**Selenium vacancies: gap between filled and empty levels and defect formation energy**

We calculated the gap between filled and empty levels and defect formation energy of 17 selenium vacancies with PBEsol, using Quantum ESPRESSO. The results are shown in the table below.

```
crystal       crystal structure                                                                  defect  gap between filled and empty levels (eV)  defect formation energy (eV)
Cd3Hg2Te3Se2                R3m                    Se vacancy (next to 1 Cd and 3 Hg), cell of 29 atoms                                     0.370                          1.45
Zn4CdSe5                    R3m                              Se vacancy (site 3 of 5), cell of 29 atoms                                     1.015                          3.59
NaPt2Se3                 P6_3mc                              Se vacancy (site 1 of 2), cell of 23 atoms                                     0.000                          2.74
Mg2Zn2SeS3                 P3m1                                            Se vacancy, cell of 31 atoms                                     1.425                          3.62
Pb2SeS                   P4/mmm                                            Se vacancy, cell of 31 atoms                                     0.000                          2.02
Pb4TeSe2S                  Pmm2                              Se vacancy (site 2 of 2), cell of 31 atoms                                     0.000                          2.13
MoSe2                         –                                     Se vacancy, sheet, cell of 35 atoms                                     1.074                          2.77
Hg2SeS                    P-4m2                                            Se vacancy, cell of 31 atoms                                     0.366                          1.59
Mg3HgSeS3                    Pm                                            Se vacancy, cell of 31 atoms                                     1.830                          1.47
Mo3Te2Se3S                    –                       Se vacancy (site 2 of 3), sheet, cell of 26 atoms                                     0.873                          2.83
Cd3TeSeS                   P3m1  Se vacancy, −1.5% biaxial strain in the (0001) plane, cell of 23 atoms                                     0.311                          2.65
Sb2Te2Se                      –                                     Se vacancy, sheet, cell of 34 atoms                                     0.246                          1.41
Zn3Cd3Se5S                 P3m1                              Se vacancy (site 4 of 5), cell of 35 atoms                                     0.688                          2.16
Sb2TeSeS                      –                                     Se vacancy, sheet, cell of 34 atoms                                     0.151                          1.81
BiSbTeSe2                     –             Se vacancy (next to 2 Bi and 1 Sb), sheet, cell of 19 atoms                                     0.386                          1.36
Cd3Se2S                      Cm                              Se vacancy (site 4 of 4), cell of 23 atoms                                     1.191                          2.48
MnSe                  NiAs type                                            Se vacancy, cell of 35 atoms                                     0.000                          3.15
```

In this table, the gap between filled and empty levels and the defect formation energy do not seem to be related in any clear way. Of all the crystals in the table, the Se vacancy in Mg2Zn2SeS3 has the highest defect formation energy, at 3.62 eV, and the Se vacancy in BiSbTeSe2 has the lowest defect formation energy, at 1.36 eV.

We treat the defects as neutral, and we give their energies for an exchange of atoms with the pure elements.